Degree of spin polarisation near the Fermi level and net spin moment per atom of crystals of space group P4/mmm

Here we have 10 crystals of space group P4/mmm. For each one, the degree of spin polarisation near the Fermi level and net spin moment per atom were calculated with revTPSS in VASP. The structures were relaxed beforehand. That was done with PBE.

| crystal | degree of spin polarisation (%) | net moment per atom (μB) |
|---|---|---|
| Mn2ZnPd | 36.4 | 2.006 |
| FeAuPd6 | 36.6 | 0.635 |
| AlCo2Cu | 69.8 | 0.339 |
| Mn2ZnAu | 37.6 | 1.954 |
| Mn2ZnCd | 53.4 | 1.686 |
| Mn2ZnAg | 63.0 | 1.812 |
| Ba2TaMnO6 | 98.5 | 0.400 |
| Mn2ZnCu | 50.5 | 1.827 |
| Ba2TaFeO6 | 62.4 | 0.434 |
| AlFe2Co | 72.8 | 1.509 |

Put the net spin moment per atom next to the degree of spin polarisation near the Fermi level. Where the net spin moment per atom is larger, the degree of spin polarisation near the Fermi level is mostly lower. Not every pair follows this. For Mn2ZnAg, the net spin moment per atom is 1.812 μB, above the 0.635 μB of FeAuPd6. But the degree of spin polarisation near the Fermi level of Mn2ZnAg is 63.0 %, which is higher than the 36.6 % of FeAuPd6. The same thing happens with AlFe2Co and Ba2TaFeO6. AlFe2Co has a net spin moment per atom of 1.509 μB, and Ba2TaFeO6 has 0.434 μB. That gives AlFe2Co the larger net spin moment per atom. But in degree of spin polarisation near the Fermi level it is 72.8 % against 62.4 %, so AlFe2Co's degree of spin polarisation near the Fermi level is higher. In the table, Mn2ZnPd has the largest net spin moment per atom. That value is 2.006 μB. At the other end sits AlCo2Cu, with 0.339 μB. Take the 5 crystals that contain zinc as one group. Their net spin moment per atom averages 1.857 μB. Everything else averages 0.663 μB.